# Crystals that contain selenium: minimum direct gaps

The minimum direct gaps given here for 9 crystals that contain selenium are computed values. They come from revPBE+D3(BJ) calculations carried out with GPAW. The atomic positions and cell shapes were taken from a prior PBE+D3(BJ) relaxation. The mean atomic mass in the table comes from the formula alone. No calculation was needed for it.

| crystal | minimum direct gap (eV) | mean atomic mass (u) |
|---|---|---|
| BiSbTeSe2 (R3m) | 0.169 | 123.26 |
| Sb4SeS5 (Cm) | 0.257 | 72.63 |
| GeSnSe3S (Cm) | 0.492 | 76.72 |
| In2SeS (P3m1) | 0.583 | 85.17 |
| Sb2TeSeS (R3m) | 0.584 | 96.43 |
| Ga2In2SeS3 (P3m1) | 0.952 | 68.03 |
| SnSeS (C2/m) | 1.063 | 76.58 |
| Sn2SeS3 (P3m1) | 1.128 | 68.76 |
| SeS2 (C2) | 1.608 | 47.70 |

Of all crystals listed, SeS2 has the largest minimum direct gap (1.608 eV). BiSbTeSe2 has the smallest minimum direct gap (0.169 eV). Minimum direct gap and mean atomic mass tend to move in opposite directions. Where the minimum direct gap is larger, the mean atomic mass is usually lower. Compare Sb2TeSeS with Sb4SeS5. The minimum direct gap is 0.584 eV for Sb2TeSeS and 0.257 eV for Sb4SeS5. The mean atomic mass, however, is 96.43 u for Sb2TeSeS and 72.63 u for Sb4SeS5, so that of Sb2TeSeS is higher. The 3 crystals that contain antimony have a mean minimum direct gap of 0.337 eV. For the others, the mean is 0.971 eV.